# Ionisation energy, minimum direct gap and electron affinity for a set of films with (001) faces

Using PW91 in VASP 6.6.1, we obtained the ionisation energy, minimum direct gap and electron affinity of 8 films with (001) faces. The table shows them. All geometries had been optimized with PBEsol before this work.

```
crystal       crystal structure    film  ionisation energy (eV)  minimum direct gap (eV)  electron affinity (eV)
ZrHfO4(001)                P2_1  10.5 Å                     3.8                      2.2                    1.60
MgZr2O5(001)               Cmcm  15.6 Å                     5.4                      3.9                    1.62
LiAlO2(001)            P4_12_12   4.7 Å                     6.1                      3.5                    2.62
TiO2(001)              I4_1/amd  21.5 Å                     6.2                      1.8                    4.86
SiGeN2O(001)               P2_1   9.6 Å                     6.5                      2.9                    3.86
YNbO4(001)                 P2/c  13.1 Å                     7.2                      3.5                    3.92
SiO2(001)              P4_12_12   8.8 Å                     8.1                      3.7                    4.45
AlNO4(001)                 P2_1   7.9 Å                     8.3                      1.8                    6.51
```

The electron affinity is largest for AlNO4(001), at 6.51 eV, and smallest for ZrHfO4(001), at 1.60 eV. Ionisation energy and electron affinity mostly rise together. A higher ionisation energy usually comes with a larger electron affinity. Compare YNbO4(001) with TiO2(001). The ionisation energy of YNbO4(001) is higher, at 7.2 eV against 6.2 eV. But its electron affinity is smaller, at 3.92 eV against 4.86 eV. The ionisation energy of LiAlO2(001) (6.1 eV) is close to that of TiO2(001) (6.2 eV). The electron affinity, however, is 2.62 eV for LiAlO2(001) and 4.86 eV for TiO2(001).